Calculated values of minimum direct gap, ionisation energy and electron affinity across films with (110) faces

The table lists the minimum direct gap, ionisation energy and electron affinity of 18 films with (110) faces. We calculate all values with HISS in the unnamed plane-wave code. We relax all crystal structures with HSE06 before these calculations.

| crystal | crystal structure | film | minimum direct gap (eV) | ionisation energy (eV) | electron affinity (eV) |
|---|---|---|---|---|---|
| SrGeF6(110) | Fm-3m | 14.9 Å | 8.1 | 10.45 | 2.333 |
| TiO2(110) | Pbcn | 3.5 Å | 5.8 | 9.44 | 3.708 |
| ZnMoO4(110) | P2/c | 3.6 Å | 5.7 | 9.41 | 3.707 |
| HfO2(110) | Pca2_1 | 3.6 Å | 6.5 | 8.03 | 1.631 |
| ZrO2(110) | P2_1/c | 7.3 Å | 6.2 | 7.66 | 1.473 |
| ZnCN2(110) | I-42d | 9.3 Å | 5.6 | 7.42 | 2.172 |
| Cd2SeS(110) | I-42d | 8.4 Å | 2.8 | 6.76 | 3.949 |
| Cu2SiS3(110) | Cmc2_1 | 10.9 Å | 3.4 | 6.44 | 3.463 |
| Ti3Pb2O8(110) | C2/m | 16.0 Å | 4.2 | 6.43 | 2.362 |
| CuBSe2(110) | I-42d | 7.4 Å | 2.7 | 6.17 | 3.519 |
| MgHgTe2(110) | I-42d | 9.1 Å | 2.5 | 6.11 | 3.611 |
| Sr2SnO4(110) | Cmce | 5.2 Å | 4.4 | 5.89 | 1.570 |
| In2GeTe(110) | I-42d | 4.5 Å | 2.0 | 5.50 | 3.539 |
| La2SeNF(110) | C2/m | 11.4 Å | 3.4 | 5.38 | 2.061 |
| Pb7Se2S5(110) | C2/m | 8.2 Å | 1.9 | 5.30 | 3.421 |
| Ga2GeTe(110) | I-42d | 12.6 Å | 1.6 | 5.15 | 3.830 |
| CdSn4Se5(110) | I4/m | 13.2 Å | 1.3 | 4.65 | 3.584 |
| Sr2ZnAsP(110) | Cmc2_1 | 12.2 Å | 1.4 | 3.08 | 1.652 |

A higher ionisation energy mostly goes with a larger minimum direct gap in this set. One exception is Cd2SeS(110): its ionisation energy is higher than that of Sr2SnO4(110) (6.76 eV against 5.89 eV), yet its minimum direct gap is smaller (2.8 eV against 4.4 eV).

The trend also fails for MgHgTe2(110) relative to La2SeNF(110). For MgHgTe2(110) we obtain an ionisation energy of 6.11 eV and a minimum direct gap of 2.5 eV, and for La2SeNF(110) the values are 5.38 eV and 3.4 eV. Thus MgHgTe2(110) has the higher ionisation energy but the smaller minimum direct gap. Averaged over the 6 crystals that contain oxygen, the minimum direct gap is 5.5 eV. The other crystals give a mean of 3.1 eV.